### Fermi velocities of crystals of two elements

We calculated the Fermi velocities of 9 crystals of two elements with SCAN, using GPAW 26.7.0, and collected the results in the table. The structures used here come from an earlier relaxation with PBEsol, a different method. The mean atomic mass is not a calculated result. It follows directly from the formula.

| crystal | structure | mean atomic mass (u) | mean Fermi velocity (×10⁵ m/s) |
|---|---|---|---|
| TaSn | P6_3/mmc | 150 | 3.09 |
| In2Pb | antifluorite | 146 | 8.16 |
| IrMo | WC type | 144 | 6.26 |
| Ag2Pb | antifluorite | 141 | 10.72 |
| GaBi | P4/nmm | 139 | 6.17 |
| InAg3 | Cu3Au type | 110 | 12.89 |
| NbMo3 | P2/m | 95 | 7.67 |
| Li2Pb | antifluorite | 74 | 6.97 |
| LiAs | NiAs type | 41 | 6.15 |

There is no clear tendency between mean atomic mass and Fermi velocity among these crystals. Compare Ag2Pb and GaBi: the mean atomic mass is almost equal (141 u against 139 u), while the Fermi velocity is 10.72 ×10⁵ m/s against 6.17 ×10⁵ m/s.